The table lists the maximum zone-centre phonon frequency without LO shift and mean nearest-neighbour distance of 10 crystals that contain aluminium, calculated with PET-OMat-S in UPET 0.3.1.

```
crystal      structure  max. phonon at Γ, no LO shift (cm⁻¹)  mean nearest-neighbour distance (Å)
Al5CoAg2         P-3m1                                 333.4                                2.672
AlAs              Pa-3                                 339.4                                2.441
Al3BiSbP          P3m1                                 400.6                                2.552
AlBiAsP            R3m                                 406.2                                2.570
TiMn6Al3As3      P-6m2                                 430.1                                2.534
AlGaInP3          Pmm2                                 438.7                                2.424
Al2B3Sb5           R3m                                 568.5                                2.391
RbAlCuN2         P-4m2                                 578.0                                2.188
LaAl2BiO6           R3                                 714.4                                2.015
YAlB2N4           P3m1                                1164.6                                1.720
```

The largest mean nearest-neighbour distance belongs to Al5CoAg2 (2.672 Å). The smallest belongs to YAlB2N4 (1.720 Å). Crystals with a higher maximum zone-centre phonon frequency without LO shift mostly have a smaller mean nearest-neighbour distance. AlBiAsP does not follow this tendency: its maximum zone-centre phonon frequency without LO shift is higher than that of AlAs (406.2 cm⁻¹ compared with 339.4 cm⁻¹), yet its mean nearest-neighbour distance is larger (2.570 Å compared with 2.441 Å).